Calculated values of the formation energies are reported for 13 crystals that contain tungsten. VASP 6.6.1 was used throughout, with rVV10 as the method. No calculation is involved in the mean atomic mass, which is fixed by the formula of each compound.

| crystal | structure | formation energy (eV/atom) | mean atomic mass (u) |
|---|---|---|---|
| RuW7 | P-4m2 | 0.148 | 173.49 |
| WTe2 | Pa-3 | 0.474 | 146.35 |
| WTe2 | Pnma | 0.001 | 146.35 |
| WMoTe4 | P2_1/m | -0.081 | 131.70 |
| TaWTeSe3 | P3m1 | -0.455 | 121.55 |
| Hf3WTe4S4 | P3m1 | -0.733 | 113.16 |
| Ti3WTe8 | P-6m2 | -0.379 | 112.35 |
| TiWTe2S2 | P-6m2 | -0.567 | 91.84 |
| ZrNb2WN4 | P3m1 | -0.954 | 64.61 |
| WMoSn2S8 | Pmm2 | -0.423 | 64.47 |
| NbWMo2S8 | P-6m2 | -0.984 | 60.43 |
| Ti3WSi4 | Pm | -0.464 | 54.97 |
| WMoO6 | Pmn2_1 | -2.179 | 46.97 |

A tendency for the mean atomic mass to be higher in crystals whose formation energy is higher can be seen in the table. A deviation is observed for WMoSn2S8 compared with Hf3WTe4S4. Its formation energy is higher (-0.423 eV/atom against -0.733 eV/atom), but its mean atomic mass (64.47 u) is lower than that of Hf3WTe4S4 (113.16 u).

Nearly the same formation energy is calculated for TaWTeSe3 (-0.455 eV/atom) and Ti3WSi4 (-0.464 eV/atom), while the values of the mean atomic mass, 121.55 u and 54.97 u, are clearly different. When the crystals are grouped, the 4 that contain molybdenum show a mean formation energy of -0.917 eV/atom, while the remainder show -0.325 eV/atom. The formation energy ranges from -2.179 eV/atom for WMoO6 to 0.474 eV/atom for WTe2 (Pa-3). The synthesizability of these crystals cannot be inferred from calculations of this kind, and a number of them exist only on paper.